### Crystals of two elements: mean nearest-neighbour distance, minimum direct gap and maximum zone-centre phonon frequency without LO shift

Below are 16 crystals of two elements. Their mean nearest-neighbour distance, minimum direct gap and maximum zone-centre phonon frequency without LO shift were calculated with rVV10. The program was the unnamed code. The column with the mean atomic mass needs no calculation. The formula determines it.

| crystal | structure | mean atomic mass (u) | mean nearest-neighbour distance (Å) | minimum direct gap (eV) | max. phonon at Γ, no LO shift (cm⁻¹) |
|---|---|---|---|---|---|
| CO | P2_13 | 14.0 | 1.14 | 5.74 | 2106.52 |
| CO2 | Cmce | 14.7 | 1.17 | 6.77 | 2293.80 |
| NiO2 | CdI2 type | 30.2 | 1.90 | 0.93 | 617.14 |
| GeO2 | CdI2 type | 34.9 | 1.95 | 2.48 | 565.85 |
| HfO2 | CdI2 type | 70.2 | 2.12 | 4.65 | 541.68 |
| ZrO2 | R-3m | 41.1 | 2.14 | 3.94 | 543.42 |
| SiS2 | P2_1/c | 30.7 | 2.15 | 3.08 | 569.35 |
| MoS2 | R3m | 53.4 | 2.44 | 1.61 | 440.53 |
| SnS2 | Ibam | 60.9 | 2.46 | 1.58 | 367.96 |
| BiS2 | C2/m | 91.0 | 2.49 | 1.21 | 456.68 |
| GaSe | C2/m | 74.3 | 2.49 | 0.71 | 288.22 |
| Sb2S3 | Pnma | 67.9 | 2.56 | 1.25 | 312.84 |
| MoSe2 | P-6m2 | 84.6 | 2.57 | 1.32 | 330.62 |
| WSe2 | R3m | 113.9 | 2.57 | 1.50 | 287.01 |
| MoTe2 | P-6m2 | 117.0 | 2.76 | 0.95 | 273.26 |
| Sc2Se3 | Pnma | 65.4 | 2.77 | 0.27 | 257.67 |

As a rule, a larger minimum direct gap goes with a smaller mean nearest-neighbour distance in this table. The tendency does not hold for SnS2 and NiO2. The minimum direct gap of SnS2 is 1.58 eV, that of NiO2 is 0.93 eV. The mean nearest-neighbour distance of SnS2 is 2.46 Å, that of NiO2 is 1.90 Å, so it is larger for SnS2. MoSe2 and GaSe are another exception. MoSe2 has the larger minimum direct gap, with 1.32 eV against 0.71 eV. Yet its mean nearest-neighbour distance of 2.57 Å is larger than that of GaSe, which is 2.49 Å. Averaged over the 6 crystals that contain oxygen, the minimum direct gap is 4.08 eV. Averaged over the others, it is 1.35 eV. The minimum direct gap ranges from 0.27 eV for Sc2Se3 to 6.77 eV for CO2.